Calculations with r2SCAN in VASP 6.6.1 were carried out for 9 crystals of space group Pm-3n. The table gives the resulting density of states near the Fermi level and lattice parameter a.

```
crystal  DOS within 0.2 eV of the Fermi level (states/eV per atom)  a (Å)
V3Ga                                                           1.7  4.759
V3Au                                                           1.6  4.845
GaRe3                                                          0.7  4.886
TcW3                                                           0.9  4.983
Ta3Ga                                                          1.3  5.167
Ti3Hg                                                          0.8  5.177
Nb3Al                                                          1.5  5.180
Ta3Au                                                          1.4  5.214
Nb3Au                                                          1.4  5.214
```

For the crystals listed, the density of states near the Fermi level gives no reliable indication of the lattice parameter a. The mean lattice parameter a is 4.937 Å for the 3 crystals that contain gallium and 5.102 Å for all other crystals in the table.